For 12 crystals that contain platinum, the band gaps were calculated with mBJ, using VASP. The values are collected below. The crystal structures were relaxed beforehand with PBEsol, a different method from the one used for these values. The mean atomic mass is not a calculated result. It follows directly from the formula.

| crystal | structure | mean atomic mass (u) | band gap (eV) |
|---|---|---|---|
| InAgPt3O8 | R3m | 71.99 | 1.4 |
| Cs2PtI6 | Fm-3m | 135.81 | 0.9 |
| Cs2PtS2 | Immm | 105.00 | 1.8 |
| Hf2NiPtSn2 | R3m | 141.36 | 0.6 |
| Rb2PtCl4 | P4/mmm | 72.55 | 2.6 |
| Rb2PtS2 | Immm | 86.03 | 2.0 |
| Li2PtF6 | P4_2/mnm | 35.88 | 4.0 |
| CsRbPtI6 | F-43m | 130.54 | 0.9 |
| Zr2NiPtSn2 | R3m | 112.27 | 0.7 |
| Rb2PtTe2 | Immm | 124.24 | 1.4 |
| Rb2PtSe2 | Immm | 104.79 | 1.6 |
| PtS | P4_2/mmc | 113.57 | 0.9 |

The largest band gap in the set belongs to Li2PtF6 at 4.0 eV, the smallest to Hf2NiPtSn2 at 0.6 eV. The band gap and the mean atomic mass tend to run against each other. A larger band gap usually comes with a lower mean atomic mass. Cs2PtS2 and InAgPt3O8 go the other way. Although the band gap of Cs2PtS2 is larger (1.8 eV versus 1.4 eV), its mean atomic mass of 105.00 u is higher than the 71.99 u found for InAgPt3O8. The tendency also breaks for Cs2PtI6 and Zr2NiPtSn2. The band gap is larger for Cs2PtI6 (0.9 eV) than for Zr2NiPtSn2 (0.7 eV), yet the mean atomic mass is higher for Cs2PtI6 (135.81 u) than for Zr2NiPtSn2 (112.27 u). Down the group, the band gap drops step by step: Rb2PtS2 2.0 eV, Rb2PtSe2 1.6 eV, Rb2PtTe2 1.4 eV.